For 14 films that contain germanium, surface energy and work function were computed with GPAW 26.7.0 at the PBEsol level and are collected below.

```
crystal          crystal structure    film  surface energy (J/m²)  work function (eV)
NiRuGe2(010)                Pmc2_1  12.3 Å                  2.733                4.41
TiNiGe(100)                   Pnma   6.2 Å                  2.467                2.99
RhGe(100)                     Pnma  11.3 Å                  2.254                4.65
Ru2SiGe(100)                  P2_1   4.8 Å                  1.966                4.60
TiSiGe(001)                   C2/c   8.6 Å                  1.919                3.88
Fe3Ge(111)              Cu3Au type   6.2 Å                  1.857                4.84
Co2SiGe(100)                  P2_1  13.5 Å                  1.762                4.59
HfFe6Ge6(10-11)             P6/mmm   7.5 Å                  1.713                4.65
CoNiSiGe(001)                 P2_1   9.0 Å                  1.709                4.70
Si3GeC2(010)                    Cc   5.0 Å                  1.527                5.11
PdPtSiGe(010)               P2_1/m   7.2 Å                  1.524                4.74
ScVGe4(110)                   F222   6.5 Å                  1.389                4.18
CdCoNiGe(110)                 P4mm   4.0 Å                  1.385                4.56
SrNi2Ge2(100)               I4/mmm   4.1 Å                  1.131                3.69
```

- With 5.11 eV, the work function of Si3GeC2(010) is the largest in the set. At the other end, TiNiGe(100) has 2.99 eV.
- We see no systematic dependence of work function on surface energy here.
- Among the 5 crystals that contain nickel, the mean work function is 4.07 eV. For all others it is 4.58 eV.